**Calculated change in volume per atom and distance to the site's neighbours of point defects in crystals that contain selenium**

Listed below are the calculated change in volume per atom and distance to the site's neighbours of 9 point defects in crystals that contain selenium. The calculations were done with PET-OMat-S+D3(BJ) in UPET 0.3.1.

| crystal | crystal structure | defect | change in volume (%) | mean distance to neighbours (Å) |
|---|---|---|---|---|
| SnSeS | P3m1 | Sb-doped, +0.75% biaxial strain in the (0001) plane, cell of 27 atoms | -0.4 | 2.894 |
| BiSb3Te3Se3 | P1 | As-doped, cell of 30 atoms | -1.1 | 2.886 |
| GaInSe2 | P-6m2 | 12.5% Pb | 0.6 | 2.795 |
| In2SeS | R3m | Cl-doped, cell of 32 atoms | 1.1 | 2.717 |
| W4Se7S | P3m1 | As-doped, cell of 36 atoms | -0.1 | 2.565 |
| MgZnSe2 | P3m1 | 25% Ga | 0.7 | 2.556 |
| Mo3SeS5 | Cm | 10% Cl | 0.6 | 2.475 |
| BeCdTeSe | P3m1 | 11.1% Sb | 1.4 | 2.349 |
| GaSe | P6_3mc | 12.5% Fe | -3.1 | 2.244 |

Of all entries, Sb-doped SnSeS shows the largest distance to the site's neighbours, at 2.894 Å, while GaSe with 12.5% Fe shows the smallest distance to the site's neighbours, at 2.244 Å. We find no clear connection between the change in volume per atom and the distance to the site's neighbours for these crystals.